### Computed band gaps in crystals of three elements

For 7 crystals of three elements, the band gaps were calculated with HSE06@PBE, using GPAW. The values are collected below. The crystal structures were relaxed beforehand with r2SCAN, a different method from the one used for these values. The mean atomic mass is not a calculated result. It follows directly from the formula.

```
crystal	structure	band gap (eV)	mean atomic mass (u)
AlBN2	P-4m2	3.99	16.45
Cd3TeSe2	P6_3mc	0.82	103.80
CaZnO2	R3m	3.18	34.36
NbBiO4	Cmmm	2.77	60.98
SnSiO4	P-3m1	3.72	35.13
K2TeBr6	P4/mnc	2.87	76.14
KTaO3	Fd-3m	4.88	53.61
```

Sorting by mean atomic mass roughly sorts by band gap as well, but in the opposite direction. KTaO3 and CaZnO2 go the other way. Although the mean atomic mass of KTaO3 is higher (53.61 u versus 34.36 u), its band gap of 4.88 eV is larger than the 3.18 eV found for CaZnO2. The largest band gap in the set belongs to KTaO3 at 4.88 eV, the smallest to Cd3TeSe2 at 0.82 eV. Split by whether they contain oxygen, the crystals give mean band gaps of 3.64 eV (the 4 that do) and 2.56 eV (the rest).